## Comparing point defects in crystals that contain sulfur by change in volume per atom and distance to the site's neighbours

Below you will find 10 point defects in crystals that contain sulfur. Their change in volume per atom and distance to the site's neighbours were calculated with MACE-MPA-0, and MACE was the program used.

| crystal | crystal structure | defect | change in volume (%) | mean distance to neighbours (Å) |
|---|---|---|---|---|
| PbS | rock salt | 6.25% Au | 1.708 | 3.063 |
| MoSn3S8 | R-3m | 12.5% Br | 6.795 | 2.950 |
| YS2 | C2/m | La-doped, cell of 24 atoms | 1.686 | 2.921 |
| LuS | rock salt | 12.5% Cl | 1.811 | 2.865 |
| Co3Sn2S2 | R-3m | 25% Sb | 0.471 | 2.727 |
| La4Se3S | Pm-3m | N-doped, cell of 32 atoms | −1.251 | 2.718 |
| ZnHgS2 | P3m1 | In-doped, cell of 36 atoms | 1.637 | 2.537 |
| ZnS | wurtzite | Ru-doped, cell of 36 atoms | −0.417 | 2.304 |
| Co3S4 | Fd-3m | 12.5% P | 0.512 | 2.213 |
| Rb2GeS3 | C2/m | 5.56% N | −1.507 | 1.742 |

Looking down the column, PbS with 6.25% Au has the largest distance to the site's neighbours in the table (3.063 Å), while Rb2GeS3 with 5.56% N has the smallest (1.742 Å). As a general pattern, the change in volume per atom tends to be larger where the distance to the site's neighbours is larger. Some crystals may not follow it.

Not every pair follows it. Compare N-doped La4Se3S and Co3S4 with 12.5% P: the distance to the site's neighbours of N-doped La4Se3S is 2.718 Å, that of Co3S4 with 12.5% P is 2.213 Å, but for the change in volume per atom we find −1.251 % for N-doped La4Se3S and 0.512 % for Co3S4 with 12.5% P, so the change in volume per atom of N-doped La4Se3S is smaller. Even with almost the same distance to the site's neighbours, 2.950 Å for MoSn3S8 with 12.5% Br and 2.921 Å for La-doped YS2, these two crystals differ clearly in change in volume per atom, at 6.795 % and 1.686 %.